## Calculated volume per atom and density of crystals that contain zinc

MACE was used with MACE-MPA-0 to calculate the volume per atom and density of the 11 crystals that contain zinc tabulated below. The column giving mean atomic mass is obtained from each formula and is not an outcome of the calculations.

| crystal | structure | mean atomic mass (u) | volume per atom (Å³) | density (g/cm³) |
|---|---|---|---|---|
| Mg2ZnCdSe4 | Pm | 67.79 | 27.1 | 4.158 |
| Mg5Zn3O8 | R3m | 27.85 | 9.9 | 4.668 |
| SrHfZnCd3Sb4 | Pm | 115.58 | 26.8 | 7.148 |
| Zn3CdTe4 | Amm2 | 102.37 | 31.5 | 5.390 |
| ZnBi | Pbca | 137.18 | 27.9 | 8.175 |
| Na2ZnFeAs2 | P-4m2 | 52.84 | 19.3 | 4.540 |
| Lu6ZnInC2 | P4/mmm | 125.40 | 21.6 | 9.634 |
| ZnPb2S3 | P3m1 | 95.99 | 29.5 | 5.406 |
| ScZnAu6 | Cm | 161.52 | 17.8 | 15.073 |
| Zn5Te2SeS2 | C222 | 72.52 | 24.5 | 4.909 |
| HfZn2SnO6 | R3 | 52.40 | 11.9 | 7.303 |

Of the crystals listed, Mg2ZnCdSe4 has the lowest density (4.158 g/cm³) and ScZnAu6 the highest (15.073 g/cm³). On the whole, density and mean atomic mass rise together: where the density is higher, the mean atomic mass tends to be higher as well. HfZn2SnO6 and Zn3CdTe4 go against this tendency. The density of HfZn2SnO6 is higher (7.303 g/cm³ compared with 5.390 g/cm³), but its mean atomic mass, at 52.40 u, is lower than the 102.37 u of Zn3CdTe4. With 31.5 Å³ per atom against 11.9 Å³, Zn3CdTe4 is the less dense crystal, even though its atoms are heavier than those of HfZn2SnO6.